**Crystals with the cubic perovskite structure: lattice parameter a, density, maximum atomic spin moment and degree of spin polarisation near the Fermi level**

I calculated the lattice parameter a, density, maximum atomic spin moment and degree of spin polarisation near the Fermi level of 9 crystals with the cubic perovskite structure with PBEsol in VASP 6.6.1, and the table below lists the results.

| crystal | a (Å) | density (g/cm³) | max. spin moment of an atom (μB) | degree of spin polarisation (%) |
|---|---|---|---|---|
| FePbO3 | 3.82 | 9.24 | 2.718 | 3.9 |
| NdCoO3 | 3.73 | 8.04 | 2.873 | 34.4 |
| PrGaO3 | 3.83 | 7.62 | 1.911 | 100.0 |
| InCoO3 | 3.70 | 7.27 | 1.285 | 71.5 |
| CdCoO3 | 3.70 | 7.16 | 1.745 | 78.9 |
| NdAlO3 | 3.72 | 7.07 | 2.855 | 100.0 |
| AlCoO3 | 3.61 | 4.73 | 0.681 | 62.1 |
| MgCoO3 | 3.64 | 4.50 | 1.733 | 79.1 |
| ScFeS3 | 4.41 | 3.80 | 2.091 | 68.8 |

I see a tendency for the lattice parameter a to be larger where the maximum atomic spin moment is larger. NdCoO3 and ScFeS3 do not fit the trend: maximum atomic spin moment 2.873 μB against 2.091 μB, yet lattice parameter a 3.73 Å against 4.41 Å, so the lattice parameter a of NdCoO3 is smaller. I split the table: the 5 crystals that contain cobalt average 3.68 Å in lattice parameter a, the remaining ones 3.95 Å.